The formation energy and mean nearest-neighbour distance given below for 8 crystals of space group I4mm were obtained from PET-OMat-S calculations performed with UPET 0.3.1.

\begin{tabular}{lrr}
\hline
crystal & formation energy (eV/atom) & mean nearest-neighbour distance (Å) \\
\hline
HfTiCrN3 & -1.341 & 2.060 \\
TiWSe5 & -0.170 & 2.403 \\
HfWSe5 & -0.219 & 2.422 \\
ZrWSe5 & -0.255 & 2.425 \\
EuGaNi2Si & -0.581 & 2.491 \\
TaSbSe5 & 0.020 & 2.508 \\
AlWAs & -0.081 & 2.680 \\
TiVHg & 0.146 & 2.782 \\
\hline
\end{tabular}

As a rule, though not in every case, the mean nearest-neighbour distance is larger for crystals whose formation energy is higher. TiWSe5 and EuGaNi2Si depart from this trend: TiWSe5 has the higher formation energy (-0.170 eV/atom against -0.581 eV/atom), yet its mean nearest-neighbour distance is smaller (2.403 Å against 2.491 Å). The formation energy neither rises nor falls consistently on going down the group in the series TiWSe5 -0.170 eV/atom, ZrWSe5 -0.255 eV/atom, HfWSe5 -0.219 eV/atom.